# Crystals that contain gallium: mean nearest-neighbour distance and bulk modulus

We calculate the mean nearest-neighbour distance and bulk modulus of 11 crystals that contain gallium with PBE in the unnamed code and collect the values in the table below. The mean atomic mass is not a result of the calculations but follows from the formula.

<table>
<tr><th>crystal</th><th>mean atomic mass (u)</th><th>mean nearest-neighbour distance (Å)</th><th>bulk modulus (GPa)</th></tr>
<tr><td>AlGaWO6 (P-42_1m)</td><td>41.84</td><td>1.92</td><td>204.92</td></tr>
<tr><td>AlGa2AsN2 (P3m1)</td><td>44.89</td><td>2.03</td><td>101.39</td></tr>
<tr><td>Ga3InS6 (R3)</td><td>51.63</td><td>2.43</td><td>77.76</td></tr>
<tr><td>Al2Ga2Sb3As (Pm)</td><td>79.20</td><td>2.59</td><td>50.47</td></tr>
<tr><td>GaIn2Sb3 (Cm)</td><td>110.77</td><td>2.77</td><td>38.64</td></tr>
<tr><td>AlGa3Au2 (Pn-3m)</td><td>105.02</td><td>2.67</td><td>74.09</td></tr>
<tr><td>Al3GaCo4 (Im-3m)</td><td>48.30</td><td>2.48</td><td>179.83</td></tr>
<tr><td>CaAlGa3O7 (P1)</td><td>32.35</td><td>1.85</td><td>103.85</td></tr>
<tr><td>YGa3O6 (R3)</td><td>39.41</td><td>1.98</td><td>159.56</td></tr>
<tr><td>Ga6As3PN2 (P31m)</td><td>58.51</td><td>2.18</td><td>81.28</td></tr>
<tr><td>GaInP2 (R3m)</td><td>61.62</td><td>2.43</td><td>65.83</td></tr>
</table>

AlGaWO6 has the highest bulk modulus in the table, 204.92 GPa, and GaIn2Sb3 the lowest, 38.64 GPa. A higher mean atomic mass tends to go with a lower bulk modulus. AlGaWO6 and CaAlGa3O7 go against this tendency: AlGaWO6 has the higher mean atomic mass (41.84 u against 32.35 u), yet its bulk modulus is higher (204.92 GPa against 103.85 GPa).